### Calculated density and volume per atom of crystals of space group P-3m1

Calculations with PBE in CP2K gave the density and volume per atom of the 7 crystals of space group P-3m1 shown below. The mean atomic mass follows directly from each formula and is not a calculated quantity.

\begin{tabular}{lrrr}
\hline
crystal & density (g/cm³) & mean atomic mass (u) & volume per atom (Å³) \\
\hline
Ti2Nb4C3 & 6.706 & 56 & 13.850 \\
Al3Co2Rh & 6.816 & 50 & 12.251 \\
Sr2MnSnO6 & 4.974 & 44 & 14.852 \\
TiAl & 3.671 & 37 & 16.930 \\
AlGa2N3 & 6.145 & 35 & 9.389 \\
TiGeO4 & 2.205 & 31 & 23.160 \\
YSc2F9 & 2.672 & 29 & 18.115 \\
\hline
\end{tabular}

Crystals with a higher density tend to have a smaller volume per atom. Ti2Nb4C3 and AlGa2N3 depart from this. Ti2Nb4C3 has the higher density (6.706 g/cm³ against 6.145 g/cm³), yet its volume per atom is larger (13.850 Å³ against 9.389 Å³). Density is the mean atomic mass over the volume per atom. For Ti2Nb4C3 the volume per atom is larger, but the mean atomic mass, 56 u, exceeds that of AlGa2N3, 35 u, by enough to make Ti2Nb4C3 the denser crystal. TiGeO4 shows the largest volume per atom of the set, 23.160 Å³, and AlGa2N3 the smallest, 9.389 Å³.